**The density, band gap and mean nearest-neighbour distance of crystals that contain aluminium**

The table summarizes PBE results from the unnamed code for the density, band gap and mean nearest-neighbour distance of 13 crystals that contain aluminium.

| crystal | structure | density (g/cm³) | band gap (eV) | mean nearest-neighbour distance (Å) |
|---|---|---|---|---|
| LuAlO3 | R-3c | 8.15 | 4.964 | 1.96 |
| HfAl2 | P6_3/mmc | 7.42 | 0.000 | 2.75 |
| Al4Ni5Cu7 | P-43m | 7.32 | 0.000 | 2.48 |
| HfTi4Al2N7 | R3m | 6.43 | 0.000 | 2.10 |
| Sr4TaNbAl2O12 | I4/mmm | 5.86 | 0.840 | 2.10 |
| LuYAl2O6 | P-3m1 | 5.82 | 3.468 | 1.94 |
| Al4Cu3 | C2/m | 5.00 | 0.000 | 2.60 |
| Al2RuB6 | R-3m | 4.71 | 0.000 | 1.95 |
| Al3Ga2BN6 | Cm | 4.28 | 3.249 | 1.80 |
| AlGa3As2P2 | R3m | 4.18 | 0.875 | 2.41 |
| ScAlO3 | R-3c | 4.11 | 3.958 | 1.93 |
| Al3GaO6 | Cm | 4.09 | 3.683 | 1.81 |
| Al4SiC2 | R-3m | 2.66 | 0.000 | 2.06 |

The largest mean nearest-neighbour distance in the table belongs to HfAl2 (2.75 Å), and the smallest to Al3Ga2BN6 (1.80 Å). Looking down the table, the crystals with a larger mean nearest-neighbour distance mostly show a smaller band gap. AlGa3As2P2 does not fit this tendency: its mean nearest-neighbour distance is larger than that of Al2RuB6 (2.41 Å against 1.95 Å), yet its band gap is larger (0.875 eV against 0.000 eV). A similar case is LuAlO3 compared with Al3Ga2BN6. Although the mean nearest-neighbour distance of LuAlO3 is larger (1.96 Å versus 1.80 Å), its band gap is larger, at 4.964 eV compared with 3.249 eV. LuYAl2O6 and Al2RuB6 have nearly the same mean nearest-neighbour distance (1.94 Å and 1.95 Å), yet their band gap values differ clearly, at 3.468 eV and 0.000 eV. With PBE, calculated band gaps tend to be smaller than those found by measurement. Because PBE usually overestimates volumes slightly, the densities it gives are usually slightly too low.